Here are the energy above the bulk and band gap of 11 sheets that contain selenium. None of these values is taken from experiment: each comes from my own rev-vdW-DF2 calculation in Quantum ESPRESSO 7.5.

```
crystal              form  energy above the bulk (J/m²)  band gap (eV)
GaAsTeSe2        2 layers                          0.35           0.00
ZrSeS            3 layers                          0.34           0.53
Bi3Se4           2 layers                          0.29           0.00
SnBi2Te2Se2      2 layers                          0.55           0.00
CoMoSe2S2        2 layers                          0.46           0.00
PtSnP2Se6    single layer                          0.24           0.99
Sn3Se2S4         2 layers                          0.29           0.76
Mg2Al2Se5    single layer                          0.24           1.39
VSe2             3 layers                          0.38           0.00
PtSn2Se5S        2 layers                          0.28           0.67
B2SeC        single layer                          0.41           0.71
```

Crystals with a larger band gap mostly have a lower energy above the bulk. One counterexample is B2SeC compared with Bi3Se4. Its band gap is larger (0.71 eV versus 0.00 eV), while its energy above the bulk is higher (0.41 J/m² versus 0.29 J/m²).